**Lattice parameter b, density, formation energy and mean nearest-neighbour distance for a set of crystals of space group P-1 that contain fluorine**

The table lists the lattice parameter b, density, formation energy and mean nearest-neighbour distance of 9 crystals of space group P-1 that contain fluorine, calculated with PBEsol in VASP.

```
crystal     b (Å)  density (g/cm³)  formation energy (eV/atom)  mean nearest-neighbour distance (Å)
AgPbF6       5.46              5.4                      −1.576                                2.068
Na4CuPdF8    5.79              3.9                      −2.152                                2.033
AgSnF6       5.30              4.7                      −1.917                                2.002
FeCuPt2F12   5.45              6.0                      −1.532                                1.955
AlAuPt2F12   5.30              6.6                      −1.714                                1.903
AlAgPt2F12   5.32              5.9                      −1.821                                1.897
AlCuPt2F12   5.33              5.9                      −1.861                                1.891
AgGeF6       5.17              4.6                      −1.913                                1.851
AgSiF6       5.04              4.2                      −2.352                                1.753
```

As a tendency, a larger lattice parameter b goes with a larger mean nearest-neighbour distance. A few crystals may depart from it. Not every pair follows the tendency. AlCuPt2F12 has the larger lattice parameter b (5.33 Å, compared with 5.30 Å for AgSnF6), yet its mean nearest-neighbour distance is smaller (1.891 Å, compared with 2.002 Å). With 5.79 Å, the lattice parameter b of Na4CuPdF8 is the largest in the table. The lattice parameter b of AgSiF6, 5.04 Å, is the smallest.